**Calculated formation energy and mean nearest-neighbour distance for crystals of three elements**

Table of formation energy and mean nearest-neighbour distance for 9 crystals of three elements. The calculations were done in MACE with MACE-MPA-0.

```
crystal    structure  formation energy (eV/atom)  mean nearest-neighbour distance (Å)
HfTiO4        Pmn2_1                      -3.410                               1.9058
HfSnO4          Pmma                      -2.593                               1.9843
Ni3PtSi4        Amm2                      -0.466                               2.3598
ZrAlFe4         Pmma                      -0.246                               2.5099
SrVS3       P6_3/mmc                      -1.275                               2.5499
Nb2AsP          Pmm2                      -0.801                               2.5563
Mn3Ni2Pd2        R3m                       0.048                               2.5685
CoAuSn2        P-3m1                      -0.127                               2.6340
TiNbGa2         Pmmm                      -0.389                               2.7683
```

There is a general tendency for a higher formation energy to come with a larger mean nearest-neighbour distance. Compare Ni3PtSi4 with SrVS3: formation energy is -0.466 eV/atom and -1.275 eV/atom, mean nearest-neighbour distance is 2.3598 Å and 2.5499 Å. So Ni3PtSi4 has the higher formation energy but the smaller mean nearest-neighbour distance. ZrAlFe4 and Nb2AsP are another exception: ZrAlFe4 has the higher formation energy (-0.246 eV/atom against -0.801 eV/atom), yet its mean nearest-neighbour distance is smaller than that of Nb2AsP (2.5099 Å against 2.5563 Å). Of all crystals in the table, Mn3Ni2Pd2 has the highest formation energy (0.048 eV/atom) and HfTiO4 the lowest formation energy (-3.410 eV/atom).